Below you'll find maximum lasting d-shell moment and maximum instantaneous d-shell moment for 10 crystals of space group I-42m. These are calculated values. I used w2dynamics with PBEsol+DMFT. All crystal structures come from an earlier relaxation with r2SCAN. DMFT describes the paramagnet at 600 K. The mean atomic mass is not a result of the runs. It comes from the formula.

\begin{tabular}{lrrr}
\hline
crystal & max. lasting moment of a d shell (μB) & max. instantaneous moment of a d shell (μB) & mean atomic mass (u) \\
\hline
Mn2GaAgSe4 & 4.80 & 4.83 & 75 \\
Mn2GaAgTe4 & 4.80 & 4.83 & 100 \\
MnCu2GeTe4 & 4.30 & 4.36 & 96 \\
AlCo2AgTe4 & 1.09 & 1.69 & 95 \\
SrLaNb2O6 & 0.29 & 1.56 & 51 \\
AlNi2AgTe4 & 0.24 & 1.03 & 95 \\
SrLaTi2O6 & 0.19 & 1.26 & 42 \\
VCu3O4 & 0.03 & 1.59 & 38 \\
VAu3O4 & 0.03 & 1.52 & 88 \\
GaCu2AgSe4 & 0.01 & 0.27 & 78 \\
\hline
\end{tabular}

The mean maximum lasting d-shell moment is 4.63 μB for the 3 crystals that contain manganese. For all others it is 0.27 μB. If you sort by maximum instantaneous d-shell moment, the maximum lasting d-shell moment mostly rises along with it. A larger maximum instantaneous d-shell moment tends to mean a larger maximum lasting d-shell moment. It doesn't hold for every pair. VCu3O4 has a maximum instantaneous d-shell moment of 1.59 μB and AlNi2AgTe4 one of 1.03 μB. Still, the maximum lasting d-shell moment of VCu3O4 (0.03 μB) is smaller than that of AlNi2AgTe4 (0.24 μB).